### Calculated densities of crystals that contain selenium

The following table holds calculated densities for 16 crystals that contain selenium. The calculations used rev-vdW-DF2 and were run in Quantum ESPRESSO. The column of mean atomic mass follows from the chemical formula and was not calculated.

```
crystal            mean atomic mass (u)  density (g/cm³)
Sb4SeS (P-3m1)                     99.7              6.0
Ga4Tl4Se7S (Pm)                   105.1              6.3
PtTeSe (P3m1)                     133.9              9.8
BePb4Se4S (I4mm)                  118.6              7.4
Ge4TeSe3 (P2_1/m)                  81.9              5.5
WTeSe (P-3m1)                     130.1              9.4
W4Te5Se3 (P3m1)                   134.2              9.4
Mo4Te5Se2S (Cm)                   101.0              7.2
Ta2Mo2Se7S (P3m1)                  94.9              7.5
AlGe2SbSe5 (P3m1)                  76.5              5.5
AlSe (P-6m2)                       53.0              3.5
Sn2SeS (P2_1/m)                    87.1              5.6
Ge2SeS (P2_1/m)                    64.1              4.8
Sn4TeSeS2 (Pm)                     93.2              5.6
Fe2AsPSe6 (Cm)                     69.1              5.5
GeBiSbSe4 (R3m)                   102.8              6.4
```

As a tendency, the density is higher in those crystals whose mean atomic mass is higher. The tendency does not hold for Ga4Tl4Se7S and Ta2Mo2Se7S. Although Ga4Tl4Se7S has a higher mean atomic mass (105.1 u, compared with 94.9 u), its density is lower: 6.3 g/cm³ against 7.5 g/cm³. Although the atoms of Ga4Tl4Se7S are heavier, it is the less dense of the two because they take up more room: 27.5 Å³ per atom against 21.0 Å³ for Ta2Mo2Se7S. With 9.8 g/cm³, PtTeSe has the highest density of all, while the density of AlSe, 3.5 g/cm³, is the lowest in the table. Among the crystals, 6 contain tellurium. Their densities average 7.8 g/cm³, those of the others 5.8 g/cm³.